Table of mean nearest-neighbour distance, density and effective hole mass for crystals that contain silicon

The table contains 9 crystals that contain silicon together with their mean nearest-neighbour distance, density and effective hole mass, which were calculated with rSCAN in VASP 6.6.1.

```
crystal          structure  mean nearest-neighbour distance (Å)  density (g/cm³)  hole mass (mₑ)
SiSn           zinc blende                                 2.61             4.45            0.11
MgSiP2               I-42d                                 2.32             2.29            0.37
Ti4PdPt3Si3Sn          R3m                                 2.54             8.59            0.74
Si3N4               P6_3/m                                 1.73             3.22            1.02
Sc2Si2O7             Fd-3m                                 1.84             4.29            1.40
Si2SnO6               C222                                 1.64             3.11            1.99
SiGeO4                  C2                                 1.67             2.93            2.76
V2Si2O7              Fd-3m                                 1.82             4.75            2.89
SiO2                 I-42d                                 1.61             2.24            3.37
```

The largest effective hole mass in the table was found for SiO2, at 3.37 mₑ, while the smallest effective hole mass was that of SiSn, at 0.11 mₑ. When the crystals were compared, those with a larger mean nearest-neighbour distance mostly had a smaller effective hole mass. The trend was broken by V2Si2O7 and Si2SnO6: although the mean nearest-neighbour distance of V2Si2O7 (1.82 Å) was larger than that of Si2SnO6 (1.64 Å), its effective hole mass (2.89 mₑ) was larger than that of Si2SnO6 (1.99 mₑ). The mean effective hole mass was 2.48 mₑ for the 5 crystals that contain oxygen and 0.56 mₑ for the remaining ones. For Sc2Si2O7 and V2Si2O7, the mean nearest-neighbour distance was nearly equal, 1.84 Å against 1.82 Å, yet the effective hole mass differed clearly, 1.40 mₑ against 2.89 mₑ.